**Outward shift of the neighbours, maximum gap near the Fermi level and maximum shift of a host atom of point defects in crystals that contain magnesium**

Below are outward shift of the neighbours, maximum gap near the Fermi level and maximum shift of a host atom of 8 point defects in crystals that contain magnesium. All values were calculated with PBEsol using Quantum ESPRESSO 7.5.

\begin{tabular}{lrrrrr}
\hline
crystal & crystal structure & defect & mean outward shift of neighbours (Å) & max. gap near the Fermi level (eV) & max. shift of a host atom (Å) \\
\hline
MgV2O6 & C2/m & O vacancy (2-fold site), cell of 26 atoms & 0.3 & 1.9 & 0.3 \\
Mg2Ti3O8 & P6\_3mc & Mg vacancy (6-fold site), cell of 25 atoms & 0.1 & 2.5 & 0.2 \\
Li6MgF8 & Fm-3m & Li vacancy, cell of 29 atoms & 0.1 & 8.4 & 0.1 \\
MgZnCdO3 & P3m1 & O vacancy (next to 3 Cd and 3 Zn), cell of 23 atoms & 0.0 & 0.9 & 0.2 \\
MgZnO2 & R-3m & O vacancy, cell of 27 atoms & -0.1 & 2.5 & 0.2 \\
Mg3ZnO4 & Pm-3m & O vacancy (next to 6 Mg), cell of 31 atoms & 0.0 & 1.4 & 0.0 \\
MgSiO3 & C2/m & O vacancy (next to 1 Mg and 2 Si), cell of 29 atoms & 0.0 & 2.4 & 0.1 \\
NaMgVO4 & Cmcm & V-on-Mg antisite, cell of 28 atoms & -0.1 & 2.6 & 0.1 \\
\hline
\end{tabular}

Of all entries, the Li vacancy in Li6MgF8 reaches the largest maximum gap near the Fermi level (8.4 eV), while the O vacancy in MgZnCdO3 has the smallest (0.9 eV). Knowing the maximum gap near the Fermi level of an entry says little about its maximum shift of a host atom in this table.